### Exercise: degree of spin polarisation near the Fermi level, net spin moment per atom and density of states near the Fermi level of crystals that contain vanadium

The degree of spin polarisation near the Fermi level, net spin moment per atom and density of states near the Fermi level of 8 crystals that contain vanadium are given below. These values come from calculations with LDA in GPAW 26.7.0. All crystal structures had been optimized with PBE+D3(BJ) before the calculations. The mean atomic masses require no calculation. They are taken from the formulas.

```
crystal    structure  degree of spin polarisation (%)  mean atomic mass (u)  net moment per atom (μB)  DOS within 0.2 eV of the Fermi level (states/eV per atom)
TiVTe2Se2         Pm                             30.6                    85                     0.145                                                        0.7
VWSe2S2        P-6m2                              3.8                    76                     0.095                                                        0.4
VMoSe4         P-6m2                             17.3                    77                     0.102                                                        0.4
ZrVTe2Se2         Pm                             45.1                    93                     0.177                                                        0.6
VBiTe4         P-6m2                             20.4                   128                     0.101                                                        0.7
VTe2       CdI2 type                              0.7                   102                     0.083                                                        0.9
HfVTe4          P2/m                             51.9                   123                     0.201                                                        0.6
VSnSe2S2        C2/m                             18.9                    65                     0.062                                                        0.6
```

Next we compare the degree of spin polarisation near the Fermi level with the net spin moment per atom. Crystals with a higher degree of spin polarisation near the Fermi level mostly have a larger net spin moment per atom as well. An exception to the trend: VSnSe2S2 has a higher degree of spin polarisation near the Fermi level than VWSe2S2 (18.9 % against 3.8 %), but a smaller net spin moment per atom (0.062 μB against 0.095 μB). Look at the column for the degree of spin polarisation near the Fermi level. Its largest entry, 51.9 %, is that of HfVTe4. Its smallest entry, 0.7 %, is that of VTe2.